### Calculated effective hole mass and minimum direct gap for crystals that contain zinc

The table lists effective hole mass and minimum direct gap for 9 crystals that contain zinc, calculated with PBEsol+D3 in GPAW. The calculations use structures relaxed with r2SCAN. Mean atomic masses are taken from the formulas, not from the calculations.

```
crystal,structure,hole mass (mₑ),mean atomic mass (u),minimum direct gap (eV)
ZnBeSn2As4,I-4,0.1,76,0.36
MgZn5Te6,Pmm2,0.2,93,1.27
MgZn3Te2Se2,P3m1,0.2,79,0.40
ZnCdSeS,P3m1,0.3,72,0.67
Zn2CdHgS4,P3m1,0.4,72,0.58
Zn3BeS4,P3m1,0.5,42,2.49
Zn5Cd3S8,P3m1,0.5,58,1.12
Zn2PHS5,P-1,1.2,36,2.22
Zn2PHO5,P-1,3.0,27,3.44
```

Where the mean atomic mass is higher, the effective hole mass is mostly smaller. An exception: the mean atomic mass of MgZn5Te6 is higher than that of ZnBeSn2As4 (93 u against 76 u), whereas its effective hole mass is larger (0.2 mₑ against 0.1 mₑ). The largest effective hole mass is found for Zn2PHO5 and the smallest effective hole mass for ZnBeSn2As4, at 3.0 mₑ and 0.1 mₑ.